The table collects calculated density and mean nearest-neighbour distance for 10 crystals of space group P3m1. The method was optB88-vdW, and the program SIESTA. The mean atomic mass follows from the formula of each crystal and is not among the calculated results.

| crystal | density (g/cm³) | mean atomic mass (u) | mean nearest-neighbour distance (Å) |
|---|---|---|---|
| AlBPN | 2.91 | 21 | 1.7908 |
| GaBPN | 4.26 | 31 | 1.7986 |
| AlGa2N3 | 5.02 | 35 | 1.9405 |
| InAlN2 | 5.23 | 42 | 1.9981 |
| InBPN | 4.91 | 43 | 1.8444 |
| MoSeS | 5.81 | 69 | 2.4913 |
| GaInAsP | 4.74 | 73 | 2.5226 |
| Al2InSb3 | 4.54 | 89 | 2.7317 |
| GaIn3TeSe3 | 5.22 | 97 | 2.6934 |
| Zn2Cd3HgTe6 | 5.80 | 120 | 2.7810 |

Of all the crystals listed, Zn2Cd3HgTe6 has the largest mean nearest-neighbour distance (2.7810 Å) and AlBPN the smallest (1.7908 Å). As a rule, though not always, the crystals whose mean nearest-neighbour distance is larger are also those whose mean atomic mass is higher.

The tendency has exceptions. One is AlGa2N3, which has a larger mean nearest-neighbour distance than InBPN (1.9405 Å against 1.8444 Å) but a mean atomic mass of 35 u, lower than the 43 u of InBPN. Along AlBPN 1.7908 Å, GaBPN 1.7986 Å, InBPN 1.8444 Å, where one element moves down its group while the rest stay the same, the mean nearest-neighbour distance increases step by step.